### A computational survey of band gap, density and mean nearest-neighbour distance in crystals with the zinc-blende structure

The table lists the band gap, density and mean nearest-neighbour distance of 8 crystals with the zinc-blende structure, calculated at the SCAN+rVV10 level with VASP. Unlike the other columns, the mean atomic mass is determined by the formula alone and not by the calculations.

| crystal | band gap (eV) | density (g/cm³) | mean atomic mass (u) | mean nearest-neighbour distance (Å) |
|---|---|---|---|---|
| ScN | 2.77 | 3.384 | 29.5 | 2.1102 |
| CdS | 1.46 | 4.795 | 72.2 | 2.5329 |
| CdTe | 0.98 | 5.807 | 120.0 | 2.8142 |
| CdSe | 0.92 | 5.596 | 95.7 | 2.6421 |
| GaAs | 0.75 | 5.339 | 72.3 | 2.4447 |
| InAs | 0.00 | 5.619 | 94.9 | 2.6309 |
| InBi | 0.00 | 7.230 | 161.9 | 2.8906 |
| TiN | 0.00 | 4.292 | 30.9 | 1.9810 |

In general, the mean atomic mass is higher where the mean nearest-neighbour distance is larger, although the relation is not strict. This tendency is not without exceptions. Although ScN has the larger mean nearest-neighbour distance (2.1102 Å against 1.9810 Å for TiN), its mean atomic mass of 29.5 u is lower than that of TiN, 30.9 u.

For CdS 2.5329 Å, CdSe 2.6421 Å, CdTe 2.8142 Å, the mean nearest-neighbour distance increases consistently as the varied element moves down its group. Among the crystals considered, InBi has the largest mean nearest-neighbour distance (2.8906 Å), while TiN has the smallest (1.9810 Å).